The table lists the defect formation energy and density of states near the Fermi level of 6 point defects in crystals that contain tantalum. All values were calculated with PBEsol in CP2K.

| crystal | crystal structure | defect | defect formation energy (eV) | DOS within 0.4 eV of the Fermi level (states/eV per atom) |
|---|---|---|---|---|
| TaNbAl6 | C2/m | Al vacancy (next to 8 Al, 3 Nb and 1 Ta), cell of 23 atoms | 2.8 | 0.38 |
| HfTa2NbC4 | P2/m | Ta vacancy (site 2 of 2), cell of 31 atoms | 6.0 | 0.26 |
| ZrTaC2 | R-3m | Ta vacancy, cell of 27 atoms | 7.1 | 0.26 |
| Hf2TaC3 | P-3m1 | C vacancy (next to 6 Hf), cell of 23 atoms | 1.5 | 0.23 |
| TaNb4N5 | P-6m2 | Ta-on-Nb antisite (site 1 of 2), cell of 40 atoms | -0.2 | 0.12 |
| TaNb2N3 | P-6m2 | O interstitial, +1.5% biaxial strain in the (0001) plane, cell of 25 atoms | 0.4 | 0.07 |

The highest defect formation energy belongs to the Ta vacancy in ZrTaC2, at 7.1 eV. The lowest defect formation energy belongs to the Ta-on-Nb antisite in TaNb4N5, at -0.2 eV. As a rule, the density of states near the Fermi level is higher where the defect formation energy is higher. The rule is not strict. An exception: the Ta vacancy in ZrTaC2 has a higher defect formation energy than the Al vacancy in TaNbAl6 (7.1 eV against 2.8 eV). Its density of states near the Fermi level is lower all the same (0.26 states/eV per atom against 0.38 states/eV per atom). Of the crystals listed, 3 contain carbon. Mean defect formation energy: 4.9 eV. Mean for the remainder: 1.0 eV. The defects are neutral. Their energies refer to atoms exchanged with the pure elements.